# Formation energies for a set of crystals of two elements

This section collects formation energies for 12 crystals of two elements. The values are results of RPA@r2SCAN calculations carried out with VASP 6.6.1. These calculations start from structures that had previously been relaxed with r2SCAN+D3(BJ). The mean atomic mass listed in the table is not a calculated result. It follows directly from the chemical formula.

```
crystal             formation energy (eV/atom)  mean atomic mass (u)
BeS (P-3m1)                            -1.2483                 20.54
SeO2 (Aea2)                            -0.6177                 36.99
BeSe (zinc blende)                     -1.0358                 43.99
BeSe (NiAs type)                       -0.4763                 43.99
TeO2 (Aea2)                            -0.7426                 53.20
Se2C (rutile)                           0.6641                 56.65
SiTe2 (Ibam)                           -0.0736                 94.43
CdSe (rock salt)                       -0.6282                 95.69
HgF (zinc blende)                      -0.6983                109.79
HgF (wurtzite)                         -0.8217                109.79
HgF (I4/mmm)                           -1.2283                109.79
HgSe (P3_221)                          -0.2334                139.78
```

The mean atomic mass does not follow the formation energy in any evident way for this set of crystals. Among these crystals, Se2C has the highest formation energy (0.6641 eV/atom), while BeS has the lowest (-1.2483 eV/atom).